The table lists the formation energy and band gap of 12 crystals of space group Cm that contain phosphorus, calculated with PBE in Quantum ESPRESSO. Unlike the other columns, the mean atomic mass is fixed by the formula alone.

| crystal | formation energy (eV/atom) | mean atomic mass (u) | band gap (eV) |
|---|---|---|---|
| In3Sb3As2P4 | 0.0710 | 82 | 0.0 |
| Ga3InBi2SbP | -0.0541 | 112 | 0.0 |
| Ga3InBiSb2P | -0.1010 | 101 | 0.0 |
| In6AsP5 | -0.1303 | 77 | 0.2 |
| Ga3In3Sb5P | -0.1520 | 99 | 0.0 |
| Ga4SbAs2P | -0.2930 | 73 | 0.0 |
| Al2Ga4Sb2AsP3 | -0.3171 | 62 | 0.4 |
| Al2In4As3P3 | -0.3175 | 69 | 0.4 |
| Ga7InAs3P5 | -0.3649 | 61 | 0.8 |
| Al2Ga4SbAs2P3 | -0.3724 | 58 | 0.6 |
| Al4Ga2InAs6P | -0.4137 | 60 | 0.9 |
| Nb3AsP2 | -0.9170 | 69 | 0.0 |

Of all entries, In3Sb3As2P4 has the highest formation energy (0.0710 eV/atom). The lowest belongs to Nb3AsP2 (-0.9170 eV/atom). Most crystals with a higher formation energy also show a higher mean atomic mass. Compare Ga7InAs3P5 and Nb3AsP2. The formation energy is -0.3649 eV/atom for Ga7InAs3P5 and -0.9170 eV/atom for Nb3AsP2, and the mean atomic mass is 61 u for Ga7InAs3P5 and 69 u for Nb3AsP2. The crystal with the higher formation energy thus has the lower mean atomic mass, against the tendency. The 8 crystals that contain indium have a mean formation energy of -0.1828 eV/atom. The others average -0.4749 eV/atom.